Films with (11-20) faces that contain oxygen: electron affinity, minimum direct gap and ionisation energy

For 16 films with (11-20) faces that contain oxygen, electron affinity, minimum direct gap and ionisation energy were calculated with GPAW at the HSE06@PBE level, and the results are collected below. As input, the calculations used structures previously relaxed with PBE.

```
crystal          crystal structure                    film  electron affinity (eV)  minimum direct gap (eV)  ionisation energy (eV)
ZnO(11-20)                wurtzite                   6.6 Å                    4.54                    3.099                   7.617
MgZn3O4(11-20)                P3m1                   6.6 Å                    3.96                    3.479                   7.425
Y2Al2SO5(11-20)                  –  11 Å, S at the surface                    3.66                    4.606                   8.227
Y2Te2O(11-20)                P-6m2                   6.0 Å                    3.09                    1.654                   4.733
Al2CO(11-20)                 P-6m2                   6.9 Å                    2.63                    3.509                   5.861
LiTaO3(11-20)                  R-3                   5.3 Å                    2.37                    5.935                   8.205
SrHfCO(11-20)                  R3m                   5.2 Å                    2.25                    1.104                   3.201
LiAlO2(11-20)                 R-3m                   7.1 Å                    2.11                    4.897                   7.011
La2WO6(11-20)                  R-3                   6.4 Å                    2.00                    4.960                   6.950
KBrO3(11-20)                   R3m                  12.1 Å                    1.93                    5.653                   7.579
MgBeO2(11-20)                 P3m1                   6.1 Å                    1.86                    5.115                   6.973
LaAgO2(11-20)                 R-3m                   3.8 Å                    1.71                    4.181                   5.755
Ba2SO(11-20)                  P3m1                   9.2 Å                    1.57                    3.076                   4.645
CaHfO2F2(11-20)                R3m                   3.7 Å                    1.37                    5.752                   7.090
Cs2O(11-20)                   R-3m                   4.2 Å                    1.19                    1.950                   3.143
BaSrO2(11-20)                 R-3m                   3.8 Å                    1.12                    3.227                   4.350
```

Looking across the table, minimum direct gap and ionisation energy tend to rise together, although the trend is not strict. Against this trend, La2WO6(11-20) has a larger minimum direct gap than ZnO(11-20) (4.960 eV and 3.099 eV), but its ionisation energy of 6.950 eV is lower than the 7.617 eV of ZnO(11-20). CaHfO2F2(11-20) and Y2Al2SO5(11-20) also go against the tendency. Although the minimum direct gap of CaHfO2F2(11-20) is larger (5.752 eV against 4.606 eV), its ionisation energy of 7.090 eV is lower than the 8.227 eV found for Y2Al2SO5(11-20).